Band gap, electron affinity and ionisation energy of films that contain silicon

The table lists the band gap, electron affinity and ionisation energy of 6 films that contain silicon, calculated with HISS in the unnamed code. Relaxation of the structures was done earlier with HSE06, not with the method used here.

```
crystal,crystal structure,film,band gap (eV),electron affinity (eV),ionisation energy (eV)
MgSiO3(110),Cmcm,5.2 Å,6.4,2.149,8.585
ZnSiO3(11-20),R-3,7.1 Å,5.7,3.077,8.790
CdSiN2(010),Pna2_1,10.0 Å,3.3,3.317,6.597
Ag2SiSe3(100),Cmc2_1,6.0 Å,2.9,3.433,6.328
Cu2SiS3(110),Cmc2_1,10.9 Å,3.0,3.463,6.444
Cd2SiSnP4(100),I-4,14.4 Å,1.8,3.747,5.546
```

A larger band gap tends to go with a smaller electron affinity. Cu2SiS3(110) goes against this: its band gap is larger than that of Ag2SiSe3(100) (3.0 eV against 2.9 eV), yet its electron affinity is larger (3.463 eV against 3.433 eV). The largest electron affinity belongs to Cd2SiSnP4(100) at 3.747 eV, the smallest electron affinity to MgSiO3(110) at 2.149 eV.